## Point defects in crystals that contain zinc: maximum atomic spin moment and maximum gap near the Fermi level

What follows are the calculated maximum atomic spin moment and maximum gap near the Fermi level of 7 point defects in crystals that contain zinc. The method was r2SCAN+D4, and the program was the unnamed code. These calculations start from structures relaxed with r2SCAN.

| crystal | crystal structure | defect | max. spin moment of an atom (μB) | max. gap near the Fermi level (eV) |
|---|---|---|---|---|
| MgZn3F8 | Immm | F vacancy (site 1 of 3), cell of 35 atoms | 0.05 | 3.13 |
| ZnAl2Se4 | I-4 | Zn vacancy, cell of 34 atoms | 0.20 | 2.51 |
| Zn3Al2Se6 | R3 | 16.7% In | 0.23 | 1.50 |
| MgZnO2 | C2/m | Zn vacancy (site 1 of 2), cell of 23 atoms | 0.23 | 3.04 |
| Mg2Zn5O7 | R3m | Zn vacancy (site 3 of 5), cell of 41 atoms | 0.36 | 1.48 |
| Zn2CdO3 | Cmc2_1 | Cd vacancy, cell of 23 atoms | 0.48 | 0.75 |
| Mg2ZnO3 | P-3m1 | Cu-doped, cell of 48 atoms | 0.62 | 1.77 |

As a rule, the maximum gap near the Fermi level is smaller where the maximum atomic spin moment is larger. Cu-doped Mg2ZnO3 and the Zn vacancy in Mg2Zn5O7 break the pattern. The maximum atomic spin moment of Cu-doped Mg2ZnO3, 0.62 μB, is larger than the 0.36 μB of the Zn vacancy in Mg2Zn5O7. Even so, its maximum gap near the Fermi level is larger: 1.77 eV against 1.48 eV.

Cu-doped Mg2ZnO3 has the largest maximum atomic spin moment in the table. The smallest belongs to the F vacancy in MgZn3F8. On average, the maximum atomic spin moment is 0.42 μB for the 4 crystals that contain oxygen. For the rest, it is 0.16 μB.